## Crystals that contain sulfur: net spin moment per atom and formation energy

The table below lists the calculated net spin moment per atom and formation energy of 8 crystals that contain sulfur, obtained with LDA in the unnamed code.

```
crystal             net moment per atom (μB)  formation energy (eV/atom)
RbTiSeS (Pmm2)                         0.232                      -1.065
FeNiS2 (Fd-3m)                         0.563                      -0.334
FeCu3Se2S2 (P-42m)                     0.375                      -0.275
Sm2S3 (Pnma)                           2.001                      -2.068
FeCu3S4 (P-43m)                        0.375                      -0.376
TaReW2S8 (P-6m2)                       0.000                      -0.930
Cr2S3 (R-3)                            0.000                      -0.786
MnNiS2 (Fd-3m)                         0.717                      -0.401
```

Plotted against each other, formation energy and net spin moment per atom would show no clear trend in this table. Splitting the table helps. For the 3 crystals that contain iron, the mean formation energy is -0.328 eV/atom, and for the remaining ones it is -1.050 eV/atom. At the top of the range stands FeCu3Se2S2, with a formation energy of -0.275 eV/atom. At the bottom stands Sm2S3, with -2.068 eV/atom.